Comparing crystals with the Heusler structure by lattice parameter a and Drude plasma energy

Here are 14 crystals with the Heusler structure with their lattice parameter a and Drude plasma energy. Every value comes from a PBE calculation run in VASP 6.6.1.

```
crystal	a (Å)	Drude plasma energy (eV)
CaInAu2	7.063	6.44
Y2ZnCu	7.061	3.93
ScInPd2	6.589	5.65
LiPd2Sb	6.369	6.51
TaPtRu2	6.273	5.00
Al2CuAg	6.244	8.07
MgNi2Sn	6.180	6.32
LiGa2Rh	6.082	7.21
Zn2FeSi	6.059	5.51
NbMn2Al	5.994	2.92
Al2NiRu	5.898	4.84
Al2CoRu	5.869	5.59
Al2CoCu	5.838	6.10
FeCo2Ge	5.736	5.74
```

Knowing the lattice parameter a of a crystal here tells you little about its Drude plasma energy.